Calculated volume per atom and maximum atomic spin moment of crystals of space group Cmmm

So far I have finished 7 crystals of space group Cmmm. The table shows their volume per atom and maximum atomic spin moment, all calculated with PBE+U in VASP.

| crystal | volume per atom (Å³) | max. spin moment of an atom (μB) |
|---|---|---|
| K2MgFeF6 | 14.01 | 3.79 |
| Sr4VMoO8 | 14.27 | 1.75 |
| La4MnAgO8 | 15.08 | 3.86 |
| Gd2In16Pd4Pt3 | 22.58 | 6.95 |
| Sr4HfMn3O12 | 12.31 | 3.27 |
| GdAuGe3 | 21.71 | 6.92 |
| KVW2O9 | 13.98 | 0.00 |

The maximum atomic spin moment ranges from 0.00 μB for KVW2O9 to 6.95 μB for Gd2In16Pd4Pt3. Broadly, a crystal with a larger maximum atomic spin moment also has a larger volume per atom in these results. I note an exception in K2MgFeF6 compared with Sr4VMoO8: its maximum atomic spin moment is larger (3.79 μB versus 1.75 μB), while its volume per atom is smaller (14.01 Å³ versus 14.27 Å³).